**Calculated maximum shift of a host atom and maximum gap near the Fermi level for hydrogen interstitials**

PBEsol calculations in the unnamed plane-wave code gave the maximum shift of a host atom and maximum gap near the Fermi level listed here for 13 hydrogen interstitials.

```
crystal      crystal structure                            defect  max. shift of a host atom (Å)  max. gap near the Fermi level (eV)
MgZn5Te3Se3               P3m1  H interstitial, cell of 37 atoms                           0.53                               0.455
Ge3Sn3N8                    C2  H interstitial, cell of 29 atoms                           0.16                               0.512
ZnO                        R3m  H interstitial, cell of 33 atoms                           0.64                               0.544
Cd5HgSeS5                 P31m  H interstitial, cell of 37 atoms                           0.50                               0.672
Cd2AsP3                     C2  H interstitial, cell of 25 atoms                           0.62                               0.725
Al2InAs3                  P3m1  H interstitial, cell of 55 atoms                           0.58                               0.859
AlGaIn4P6                   Cm  H interstitial, cell of 37 atoms                           0.50                               0.924
YSc2Ga2N5                 R-3m  H interstitial, cell of 31 atoms                           0.28                               0.957
CdS                zinc blende  H interstitial, cell of 33 atoms                           0.45                               1.008
C                      diamond  H interstitial, cell of 55 atoms                           0.36                               1.105
GaN                zinc blende  H interstitial, cell of 33 atoms                           0.18                               1.666
AlN                   wurtzite  H interstitial, cell of 49 atoms                           0.04                               2.193
AlBN2                   Pmc2_1  H interstitial, cell of 65 atoms                           0.71                               2.705
```

The data gave no sign of a clear link between maximum shift of a host atom and maximum gap near the Fermi level.